**Crystals of space group P-6m2 that contain sulfur: formation energy and lattice parameter a**

Calculations with PBE+D3(BJ) in GPAW gave the formation energy and lattice parameter a of the 10 crystals of space group P-6m2 that contain sulfur in this table. The mean atomic mass needs no calculation of the crystal. The formula gives it. Some of these crystals exist only on paper, and calculations like these do not show which can be made.

| crystal | formation energy (eV/atom) | a (Å) | mean atomic mass (u) |
|---|---|---|---|
| CdPbSeS | -0.3513 | 4.7500 | 108 |
| CdPbS2 | -0.3795 | 4.1768 | 96 |
| GaHgS2 | -0.2686 | 4.0323 | 84 |
| Ga2SeS | -0.6391 | 3.6963 | 63 |
| Hf3ReS8 | -1.1909 | 3.4362 | 82 |
| NbSbS4 | -0.5642 | 3.4071 | 57 |
| TiSeS | -1.1347 | 3.3837 | 53 |
| TaW3Te2S6 | -0.7544 | 3.2617 | 98 |
| TaW3Se4S4 | -0.8123 | 3.2508 | 98 |
| TaNbMo2S8 | -1.0860 | 3.2260 | 60 |

At 4.7500 Å, the lattice parameter a of CdPbSeS is the largest. At 3.2260 Å, that of TaNbMo2S8 is the smallest. As a tendency, the lattice parameter a is larger where the formation energy is higher.

TaW3Te2S6 and Hf3ReS8 go against it. Although the formation energy of TaW3Te2S6 (-0.7544 eV/atom) is higher than that of Hf3ReS8 (-1.1909 eV/atom), its lattice parameter a (3.2617 Å) is smaller than the 3.4362 Å of Hf3ReS8. Split the table: 3 crystals contain tantalum, with a mean lattice parameter a of 3.2462 Å. The others average 3.8403 Å.